### Distance to the site's neighbours and density of states near the Fermi level for a set of point defects in crystals that contain nitrogen

Using VASP 6.6.1 with PBE, distance to the site's neighbours and density of states near the Fermi level were computed for 16 point defects in crystals that contain nitrogen, and these values make up the table below.

| crystal | crystal structure | defect | mean distance to neighbours (Å) | DOS within 0.4 eV of the Fermi level (states/eV per atom) |
|---|---|---|---|---|
| ZrHfN2 | C2/m | 25% O | 2.3572 | 0.34 |
| Nb3AlCN3 | Pmm2 | B-doped, cell of 32 atoms | 2.2034 | 0.34 |
| Nb2WCN2 | P3m1 | Cl-doped, cell of 24 atoms | 2.3433 | 0.23 |
| ZrHf4CN4 | R3m | 25% As | 2.7315 | 0.33 |
| Nb8N5 | Cmmm | W-doped, cell of 26 atoms | 2.1379 | 0.54 |
| AlGaAsN | R3m | Si-doped, cell of 28 atoms | 1.7943 | 0.14 |
| HfN | rock salt | 12.5% W | 2.2837 | 0.31 |
| Zr2AlN | P6_3/mmc | In-doped, cell of 32 atoms | 3.1505 | 0.38 |
| ZrTa2Nb3N6 | Amm2 | 16.7% O | 2.2834 | 0.23 |
| Ti2CN | R-3m | 14.3% O | 2.2120 | 0.34 |
| WMoN2 | P-6m2 | 5.56% O, +1% biaxial strain in the (0001) plane | 2.3294 | 0.53 |
| TaWN2 | Pmc2_1 | 25% C | 2.2213 | 0.25 |
| ZrHfTiN3 | P3m1 | Bi-doped, cell of 24 atoms | 2.4148 | 0.36 |
| ZrHfNbN3 | Imm2 | Ta-doped, cell of 30 atoms | 2.2355 | 0.33 |
| ZrTi2N3 | I4/mmm | Hf-doped, cell of 30 atoms | 2.2199 | 0.41 |
| HfTi2N3 | P2/m | 16.7% C | 2.2026 | 0.40 |

If the crystals are sorted by density of states near the Fermi level, the distance to the site's neighbours column does not follow in any clear way. The density of states near the Fermi level ranges from 0.14 states/eV per atom for Si-doped AlGaAsN up to 0.54 states/eV per atom for W-doped Nb8N5.